This table collects calculated mean nearest-neighbour distance and formation energy for 16 crystals of three elements, obtained with PBE in GPAW.

```
crystal	structure	mean nearest-neighbour distance (Å)	formation energy (eV/atom)
SiGe3O8	P3m1	1.69	-1.72
ZrWO4	P2/c	2.02	-2.42
HfV2O6	P-3m1	2.05	-2.42
TaNb3C4	P-6m2	2.14	-0.49
KNiF3	cubic perovskite	2.20	-2.19
YSc2N3	P-3m1	2.31	-1.80
TaNbS5	Amm2	2.39	-0.63
Mo2AsP	Pmc2_1	2.49	-0.40
Nb3V3As2	R32	2.54	-0.36
CsW2S6	Fd-3m	2.55	-0.46
TiSiGe	C2/c	2.59	-0.47
CaPd2Si2	I4/mmm	2.59	-0.78
LaFeSe3	cubic perovskite	2.62	-0.86
TaVIr2	P4/mmm	2.69	-0.53
YCoCu	Imma	2.70	-0.16
Ge3Se2S	P-3m1	2.78	-0.22
```

The formation energy and the mean nearest-neighbour distance tend to rise together: a higher formation energy usually goes with a larger mean nearest-neighbour distance. An exception is Mo2AsP, whose formation energy of -0.40 eV/atom is higher than that of LaFeSe3 (-0.86 eV/atom), while its mean nearest-neighbour distance, 2.49 Å, is smaller than that of LaFeSe3, 2.62 Å.